Maximum lasting d-shell moment, Sommerfeld coefficient and maximum instantaneous d-shell moment of crystals that contain vanadium

Here we look at 10 crystals that contain vanadium. Their maximum lasting d-shell moment, Sommerfeld coefficient and maximum instantaneous d-shell moment were calculated in w2dynamics with PBEsol+DMFT, and the table below shows the results. The crystal structures used here had been relaxed beforehand with PBEsol. DMFT describes the paramagnet at 600 K. The mean atomic mass in the table is not a result of the calculations, since it follows directly from the chemical formula.

```
crystal            max. lasting moment of a d shell (μB)  Sommerfeld coefficient γ (mJ/(K²·mol of atoms))  max. instantaneous moment of a d shell (μB)  mean atomic mass (u)
VPt2 (Immm)                                        0.288                                            2.033                                          1.9                   147
TaVSe5 (P-1)                                       0.879                                            2.060                                          2.0                    90
Ta3V2N5 (P-6m2)                                    0.052                                            0.186                                          1.7                    71
VFe3 (Cu3Au type)                                  0.645                                            8.159                                          1.9                    55
V8Cr (I4/mmm)                                      0.272                                            4.537                                          2.0                    51
ZrVMoN3 (Imm2)                                     0.218                                            1.803                                          1.7                    47
V3N (P-6m2)                                        0.381                                            3.601                                          2.0                    42
ZrV3C4 (Pm-3m)                                     0.172                                            1.498                                          1.7                    37
VB (Cmcm)                                          0.050                                            0.886                                          1.8                    31
TiVO4 (Pmn2_1)                                     0.772                                            5.262                                          1.6                    27
```

If you plot the maximum lasting d-shell moment against the Sommerfeld coefficient, most points follow a rising trend, so a larger Sommerfeld coefficient usually means a larger maximum lasting d-shell moment. Contrary to this tendency, VFe3 has a larger Sommerfeld coefficient than TaVSe5 (8.159 mJ/(K²·mol of atoms) against 2.060 mJ/(K²·mol of atoms)), while its maximum lasting d-shell moment is smaller (0.645 μB against 0.879 μB). Although the Sommerfeld coefficient of VPt2 (2.033 mJ/(K²·mol of atoms)) is close to that of TaVSe5 (2.060 mJ/(K²·mol of atoms)), the maximum lasting d-shell moment is 0.288 μB for VPt2 and 0.879 μB for TaVSe5.